MACE calculations at the MACE-MPA-0 level gave the shear modulus, Debye temperature, bulk modulus and volume per atom of 7 crystals of space group Pm-3m shown in the table.

```
crystal  shear modulus (GPa)  elastic Debye temperature (K)  bulk modulus (GPa)  volume per atom (Å³)
Ba3ZnO                  15.2                            181                26.5                 33.34
Sr3PbO                  33.7                            261                44.6                 27.96
Sr3ZnO                  23.0                            257                31.0                 27.89
La3AlN                  34.6                            272                64.4                 25.90
Ca3ZnO                  26.9                            353                44.6                 22.81
Sc3AlN4                159.1                            918               215.8                 10.88
SrB6                    90.9                            776               159.9                 10.43
```

Sc3AlN4 has the highest Debye temperature (918 K) and Ba3ZnO the lowest (181 K). For most crystals in the table, a higher bulk modulus corresponds to a higher Debye temperature. La3AlN has a higher bulk modulus than Ca3ZnO (64.4 GPa against 44.6 GPa), but its Debye temperature is lower (272 K against 353 K).